We calculated the distance to the site's neighbours and substitution energy of 11 aluminium-doped crystals with PBEsol, using GPAW 26.7.0, and collected the results in the table below.

| crystal | crystal structure | defect | mean distance to neighbours (Å) | substitution energy (eV) |
|---|---|---|---|---|
| Ge7Sn | P3m1 | Al-doped, cell of 32 atoms | 2.4603 | −0.1 |
| SiGeSn2 | P3m1 | Al-doped, cell of 32 atoms | 2.5853 | 0.3 |
| YGa2 | P6/mmm | Al-doped, cell of 24 atoms | 2.4310 | 0.4 |
| Nb3Ga | Pm-3n | Al-doped, cell of 32 atoms | 2.8665 | 0.1 |
| K4ZnAsP | R3m | Al-doped, cell of 28 atoms | 2.2633 | 0.9 |
| Si3Ge4C | R3m | Al-doped, cell of 32 atoms | 2.3731 | −1.2 |
| KCd13 | Fm-3c | Al-doped, cell of 28 atoms | 2.9108 | 0.2 |
| SiGe3 | P-6m2 | Al-doped, cell of 32 atoms | 2.4418 | 0.3 |
| SiSnC | P3m1 | Al-doped, cell of 24 atoms | 2.0781 | −1.3 |
| Ga | Cmce | Al-doped, cell of 32 atoms | 2.6885 | 0.2 |
| GeAsSe | – | Al-doped, sheet, cell of 24 atoms | 2.4472 | 0.1 |

By distance to the site's neighbours, Al-doped KCd13 comes out on top with 2.9108 Å and Al-doped SiSnC at the bottom with 2.0781 Å. There is no obvious link between the distance to the site's neighbours and the substitution energy here. Crystals that contain gallium (3 of them) average 2.6620 Å in distance to the site's neighbours, against 2.4450 Å for the remainder. Each defect is neutral, and any atom that is added or removed comes from or goes to the pure element.